Listed here are 7 crystals of space group P4mm together with their net spin moment per atom, degree of spin polarisation near the Fermi level and Fermi velocity, each obtained from an LDA calculation in Quantum ESPRESSO. Structural relaxation had been done earlier, with PBE.

```
crystal   net moment per atom (μB)  degree of spin polarisation (%)  mean Fermi velocity (×10⁵ m/s)
CrFe2Ni                      0.651                                2                             2.1
MnFeNiPt                     0.990                                3                             1.3
MnCoPtRu                     1.112                                9                             2.5
MnCoPdPt                     1.375                               16                             2.1
Fe2CoNi                      1.819                               57                             2.6
MnFePdPt                     1.935                               74                             2.4
MnFeCoPt                     2.151                               52                             3.0
```

- Of all entries, MnFeNiPt has the lowest Fermi velocity at 1.3 ×10⁵ m/s, and MnFeCoPt the highest at 3.0 ×10⁵ m/s.
- Taken as a whole, the table shows a tendency for the net spin moment per atom to be larger in crystals whose Fermi velocity is higher.
- CrFe2Ni goes against this trend. Its Fermi velocity is higher than that of MnFeNiPt, 2.1 ×10⁵ m/s against 1.3 ×10⁵ m/s. Yet its net spin moment per atom is smaller, 0.651 μB against 0.990 μB.
- For the 4 crystals in the table that contain cobalt, the mean Fermi velocity comes to 2.5 ×10⁵ m/s. The remaining crystals have a mean of 1.9 ×10⁵ m/s.